### Formation energy and lattice parameter a of crystals of space group P-6m2 that contain tellurium: Calculated Values

The table lists the formation energy and lattice parameter a of 12 crystals of space group P-6m2 that contain tellurium, calculated with rev-vdW-DF2 in Quantum ESPRESSO. Unlike the other columns, the mean atomic mass follows directly from the formula.

| crystal | formation energy (eV/atom) | mean atomic mass (u) | a (Å) |
|---|---|---|---|
| PTeF | -0.09 | 59 | 3.2416 |
| Mo2TeS3 | -0.77 | 69 | 3.2576 |
| WTeS | -0.40 | 114 | 3.3456 |
| W3MoTe2Se6 | -0.43 | 115 | 3.3640 |
| WTeSe | -0.25 | 130 | 3.4206 |
| NbTeSe | -0.64 | 100 | 3.5422 |
| NbMo3Te8 | -0.27 | 117 | 3.5811 |
| TiReMo2Te8 | -0.19 | 121 | 3.6137 |
| Ti2WMoTe8 | -0.35 | 116 | 3.6372 |
| Al2TeSe | -0.54 | 65 | 3.9360 |
| Ga2TeSe | -0.43 | 87 | 3.9598 |
| In2TeSe | -0.39 | 109 | 4.2223 |

The lattice parameter a does not follow the mean atomic mass in any clear way here. Split by whether they contain selenium, the crystals differ in mean lattice parameter a: 3.7408 Å for those 6, 3.4461 Å for the others. In2TeSe has the largest lattice parameter a, 4.2223 Å, while PTeF has the smallest, 3.2416 Å.